For 15 crystals of space group Pm, we calculated the mean nearest-neighbour distances with LDA, using SIESTA 5.4.2. The results are given below. Mean atomic masses are obtained from the formula and are not results of the calculations.

\begin{tabular}{lrr}
\hline
crystal & mean atomic mass (u) & mean nearest-neighbour distance (Å) \\
\hline
Zn5HgS6 & 60 & 2.33 \\
TiSnSe3S & 73 & 2.51 \\
NbRe3Se4S4 & 91 & 2.43 \\
NiPt3Si4 & 95 & 2.36 \\
Al4CoNiPt2 & 77 & 2.42 \\
GaTlTeSe & 120 & 2.70 \\
CoNi2PtB4 & 52 & 1.95 \\
TiPt7Si5Ge3 & 111 & 2.45 \\
NiPdPt2Ge4 & 106 & 2.43 \\
Co2Pd2Si3Ge & 61 & 2.30 \\
NbW2MoTe3S5 & 92 & 2.49 \\
Si3Sn3P8 & 49 & 2.32 \\
HfTiMo2N2 & 74 & 2.09 \\
Ni2PdIrSi4 & 66 & 2.30 \\
ZrSeS2 & 59 & 2.41 \\
\hline
\end{tabular}

- The mean nearest-neighbour distance mostly increases together with the mean atomic mass.
- The trend does not hold for NiPt3Si4 and TiSnSe3S. Although the mean atomic mass of NiPt3Si4 is higher (95 u compared with 73 u), its mean nearest-neighbour distance is smaller, at 2.36 Å against 2.51 Å.
- Values of the mean nearest-neighbour distance lie between 1.95 Å, for CoNi2PtB4, and 2.70 Å, for GaTlTeSe.